Calculated density of states near the Fermi level and work function of films with (11-20) faces

Below are the density of states near the Fermi level and work function of 15 films with (11-20) faces, obtained from r2SCAN+SOC calculations in the unnamed code. Before these calculations, the geometries were relaxed with r2SCAN.

| crystal | crystal structure | film | DOS within 0.2 eV of the Fermi level (states/eV per atom) | work function (eV) |
|---|---|---|---|---|
| BaHfAs2(11-20) | R-3m | 10.0 Å | 0.153 | 3.3 |
| NbSi2(11-20) | P6_422 | 8.7 Å | 0.322 | 4.2 |
| LaAlSi2(11-20) | P-3m1 | 8.3 Å | 0.369 | 3.5 |
| NbGe2(11-20) | P6_222 | 8.2 Å | 0.453 | 4.2 |
| MoB2(11-20) | P6/mmm | 9.1 Å | 0.455 | 5.3 |
| Ta2N(11-20) | P-31m | 7.9 Å | 0.531 | 3.9 |
| NbN(11-20) | WC type | 8.8 Å | 0.537 | 4.1 |
| Nb2SbC(11-20) | P6_3/mmc | 5.0 Å | 0.686 | 4.1 |
| ScTe(11-20) | NiAs type | 6.1 Å | 0.699 | 3.3 |
| V2Ru3Ge2(11-20) | R3m | 4.1 Å | 0.740 | 4.5 |
| ScInCu(11-20) | P6_3/mmc | 9.0 Å | 0.776 | 4.3 |
| SrPdP(11-20) | P6_3/mmc | 6.1 Å | 0.863 | 3.2 |
| RuMo(11-20) | WC type | 8.2 Å | 0.895 | 4.2 |
| ThPb(11-20) | R-3m | 5.2 Å | 0.922 | 3.3 |
| TiSe(11-20) | NiAs type | 5.0 Å | 0.936 | 3.9 |

Ranked by density of states near the Fermi level, the crystals show no orderly sequence in work function. MoB2(11-20) has the largest work function in the table, at 5.3 eV, and SrPdP(11-20) the smallest, at 3.2 eV.